**Volume per atom, formation energy and density across a set of crystals that contain tungsten**

VASP was used with rev-vdW-DF2 to calculate volume per atom, formation energy and density. The calculations cover 11 crystals that contain tungsten. The table below gives the results. The mean atomic mass is fixed by the composition. The calculations play no part in it.

| crystal | structure | volume per atom (Å³) | formation energy (eV/atom) | density (g/cm³) | mean atomic mass (u) |
|---|---|---|---|---|---|
| WSiGe2O8 | P3 | 20.1 | −1.97 | 3.338 | 40.43 |
| WMo2S6 | P3m1 | 17.9 | −1.02 | 5.871 | 63.12 |
| ReWMo2S8 | Pmm2 | 17.8 | −0.87 | 6.362 | 68.20 |
| ReW2MoS8 | Pmm2 | 17.9 | −0.85 | 7.020 | 75.53 |
| Nb2W2TeSe4S3 | Cm | 20.9 | −0.78 | 7.238 | 91.10 |
| NbWSe4 | Cm | 21.0 | −0.71 | 7.798 | 98.77 |
| Ti3WTe6Se2 | P3m1 | 25.3 | −0.55 | 6.846 | 104.25 |
| HfWSe4 | Pmn2_1 | 22.4 | −0.75 | 8.389 | 113.04 |
| PtWTe2Se2 | P3m1 | 24.1 | −0.12 | 9.077 | 132.01 |
| NbW | CsCl type | 16.7 | −0.06 | 13.729 | 138.37 |
| WTe2 | Pmn2_1 | 26.0 | −0.08 | 9.332 | 146.35 |

For NbW, the density is 13.729 g/cm³. No other crystal in the table reaches this value. At the other end, WSiGe2O8 has the lowest density, 3.338 g/cm³. As a rule, the mean atomic mass is higher in crystals whose density is higher. The tendency does not hold for every pair. For Nb2W2TeSe4S3, the density is higher than for Ti3WTe6Se2 (7.238 g/cm³ and 6.846 g/cm³), but the mean atomic mass is lower (91.10 u and 104.25 u). Ti3WTe6Se2 has the heavier atoms of the two, yet it is less dense than Nb2W2TeSe4S3. The reason is that its atoms take up more room. Its volume per atom is 25.3 Å³, against 20.9 Å³ for Nb2W2TeSe4S3.